Calculated band gaps for crystals of space group Imm2

Below are the calculated band gaps of 9 crystals of space group Imm2. The calculations used GLLB-SC as implemented in GPAW. All crystals were first relaxed with PBE, and the calculations were then performed on the relaxed structures. The mean atomic mass in the table comes from the formula of each crystal rather than from the calculations.

```
crystal    mean atomic mass (u)  band gap (eV)
BaCaZr2O6                    46          6.729
CsTlBrF2                     91          3.695
MgZn2O3                      34          3.425
Al2InAs2P                    58          2.437
BeCd2Se2S                    71          2.139
AlGa2As2P                    58          1.914
Zn2CdO3                      49          1.418
Cd2HgSeS2                    95          0.922
B3SbP2                       36          0.877
```

Knowing the band gap of a crystal in this set says little about its mean atomic mass. The mean band gap is 3.857 eV for the 3 crystals that contain oxygen and 1.997 eV for all other entries. Calculations of this kind do not show whether all of these crystals can be made, and some of them exist only on paper.